**Lattice parameter b and lattice parameter c across crystals of space group Ibam that contain oxygen**

Take 9 crystals of space group Ibam that contain oxygen. Their lattice parameter b and lattice parameter c were worked out with MACE-MPA-0 in MACE 0.3.16, and that is what the table shows.

| crystal | b (Å) | c (Å) |
|---|---|---|
| Na2ZnO2 | 9.03 | 5.46 |
| CuAg3O2 | 9.28 | 5.99 |
| LiAg3O2 | 10.04 | 5.75 |
| ZnGeO3 | 10.31 | 5.76 |
| ZnSiO3 | 11.03 | 5.52 |
| Na3LiO2 | 11.05 | 5.86 |
| ZnSnO3 | 11.69 | 5.98 |
| Sr2I2O | 13.08 | 6.62 |
| Ba2I2O | 14.14 | 6.94 |

Looking across the table, a larger lattice parameter c tends to come with a larger lattice parameter b. The tendency does not hold for every pair. CuAg3O2 has the larger lattice parameter c (5.99 Å against 5.52 Å for ZnSiO3), yet its lattice parameter b of 9.28 Å is smaller than that of ZnSiO3, at 11.03 Å. Take ZnSiO3 5.52 Å, ZnGeO3 5.76 Å, ZnSnO3 5.98 Å: only one element changes, down its group, and the lattice parameter c climbs steadily along the way.